## Work function and density of states near the Fermi level across films with (110) faces

The table lists work function and density of states near the Fermi level for 7 films with (110) faces. All values were calculated with PBEsol in SIESTA 5.4.2. r2SCAN was used for the relaxation that preceded these calculations.

| crystal | crystal structure | film | work function (eV) | DOS within 0.2 eV of the Fermi level (states/eV per atom) |
|---|---|---|---|---|
| PdPt2(110) | I4/mmm | 5.9 Å | 5.5 | 2.057 |
| TaNb2CN2(110) | I4mm | 6.6 Å | 3.1 | 0.526 |
| Cr2In(110) | I4/mmm | 10.6 Å | 4.5 | 1.001 |
| Al4Ni5Cu(110) | P4/mmm | 4.1 Å | 4.6 | 0.626 |
| MgSc(110) | CsCl type | 12.6 Å | 3.2 | 1.415 |
| HfTaNbC3(110) | I4mm | 6.7 Å | 3.3 | 0.225 |
| ZrHf2CN2(110) | I4mm | 9.1 Å | 2.4 | 0.195 |

No crystal in the table exceeds PdPt2(110) in work function, at 5.5 eV. None falls below ZrHf2CN2(110), at 2.4 eV. Sort the rows by work function, and the density of states near the Fermi level mostly rises along with it. Al4Ni5Cu(110) and MgSc(110) go against this. Al4Ni5Cu(110) has the larger work function (4.6 eV against 3.2 eV) but the lower density of states near the Fermi level (0.626 states/eV per atom against 1.415 states/eV per atom). Of the crystals, 3 contain carbon. Their mean work function is 2.9 eV, against 4.5 eV for the others.